This table holds calculated mean nearest-neighbour distance, Debye temperature and formation energy for 9 crystals of four elements. The method is PET-OMat-S, and the program is UPET.

| crystal | structure | mean nearest-neighbour distance (Å) | elastic Debye temperature (K) | formation energy (eV/atom) |
|---|---|---|---|---|
| HgPbTeSe | P3m1 | 2.85 | 68.1 | −0.26 |
| ZrTiSiGe | Pmmm | 2.70 | 291.2 | −0.52 |
| SrTiNi2Bi2 | R3m | 2.62 | 236.2 | −0.34 |
| Nb3AlRhMo3 | Pmm2 | 2.60 | 419.2 | −0.20 |
| Al5CoNi2Rh2 | C2/m | 2.50 | 404.8 | −0.78 |
| LiIn2AgS4 | I-4 | 2.49 | 235.5 | −0.70 |
| ScZr2HfN | Cmc2_1 | 2.38 | 346.9 | −0.73 |
| Zr2Hf2NbN5 | R-3m | 2.25 | 530.1 | −1.66 |
| MgBe3SeS3 | R3m | 2.18 | 486.4 | −0.98 |

The formation energy ranges from −1.66 eV/atom for Zr2Hf2NbN5 up to −0.20 eV/atom for Nb3AlRhMo3. Crystals with a higher formation energy mostly have a larger mean nearest-neighbour distance too. ZrTiSiGe and Nb3AlRhMo3 are one counterexample. The formation energy of Nb3AlRhMo3 (−0.20 eV/atom) is higher than that of ZrTiSiGe (−0.52 eV/atom), but the mean nearest-neighbour distance of Nb3AlRhMo3 (2.60 Å) is smaller than that of ZrTiSiGe (2.70 Å).